Computed values for crystals of space group I-42m: Debye temperature, lattice parameter a, elastic constant C12 and Poisson's ratio

Calculations with PET-OMAD-S+D3(BJ), performed in UPET 0.3.1, provide the Debye temperature, lattice parameter a, elastic constant C12 and Poisson's ratio of 8 crystals of space group I-42m, which are shown in the table.

| crystal | elastic Debye temperature (K) | a (Å) | C12 (GPa) | Poisson's ratio |
|---|---|---|---|---|
| NaInCd2Se4 | 145 | 6.228 | 41.96 | 0.4092 |
| In4GeBi2Te | 146 | 6.438 | 35.55 | 0.3542 |
| InCd2AgSe4 | 170 | 6.019 | 52.54 | 0.3898 |
| In4GeSb2Te | 178 | 6.352 | 39.08 | 0.3379 |
| LiInCd2Se4 | 180 | 5.941 | 38.61 | 0.3632 |
| InCd2CuSe4 | 192 | 5.840 | 54.10 | 0.3757 |
| In4GeP2Te | 222 | 6.028 | 47.58 | 0.3235 |
| Mg2AlAgS4 | 302 | 5.601 | 61.13 | 0.3712 |

As a rule, though not without exceptions, the crystals whose elastic constant C12 is higher are those whose lattice parameter a is smaller. The comparison of NaInCd2Se4 with LiInCd2Se4 runs against this pattern. Although NaInCd2Se4 has a higher elastic constant C12 (41.96 GPa versus 38.61 GPa), its lattice parameter a of 6.228 Å is larger than that of LiInCd2Se4 (5.941 Å). Among the crystals in the table, In4GeBi2Te has the largest lattice parameter a, at 6.438 Å, and Mg2AlAgS4 the smallest, at 5.601 Å. The 3 crystals that contain germanium have a mean lattice parameter a of 6.273 Å, compared with 5.926 Å for the others.